This page lists the work function, mean nearest-neighbour distance, density of states near the Fermi level and surface energy of 10 films that contain platinum. I calculated all values with PBE in VASP 6.6.1.

```
crystal        crystal structure    film  work function (eV)  mean nearest-neighbour distance (Å)  DOS within 0.2 eV of the Fermi level (states/eV per atom)  surface energy (J/m²)
Ni5Pt(100)                  Cmmm   3.6 Å               5.136                               2.4170                                                        1.6                  2.087
Fe3Ni2Pt(100)               Cmmm   3.7 Å               4.676                               2.4445                                                        1.0                  2.176
Al4CuPt(110)                Cmme   4.5 Å               4.371                               2.5523                                                        0.4                  1.103
TiPtGe2(010)              Pmc2_1  12.9 Å               4.816                               2.5530                                                        0.8                  1.245
PdPtTe2(001)                C2/m   6.8 Å               4.528                               2.5838                                                        0.5                  0.522
CoNiPt2(110)                Pmmm   6.5 Å               5.219                               2.6033                                                        1.4                  1.688
CoPt(110)                 P4/mmm   9.5 Å               5.047                               2.6072                                                        1.4                  2.154
AlPt(110)                 P4/mmm  11.4 Å               4.705                               2.6148                                                        0.3                  0.837
CuPt3(110)                  Pmmm   6.8 Å               5.570                               2.7001                                                        1.6                  1.455
Pt2Mo(001)                  Immm   4.2 Å               5.618                               2.7734                                                        2.0                  2.380
```

Where the surface energy is higher, the density of states near the Fermi level is usually higher too. One case against the trend: for Fe3Ni2Pt(100) the surface energy is 2.176 J/m² and the density of states near the Fermi level is 1.0 states/eV per atom, for CuPt3(110) the surface energy is 1.455 J/m² and the density of states near the Fermi level is 1.6 states/eV per atom. The higher surface energy here comes with the lower density of states near the Fermi level. The 3 crystals that contain nickel have a mean surface energy of 1.984 J/m². The others average 1.385 J/m². Of all entries, Pt2Mo(001) has the highest surface energy, at 2.380 J/m², and PdPtTe2(001) has the lowest, at 0.522 J/m².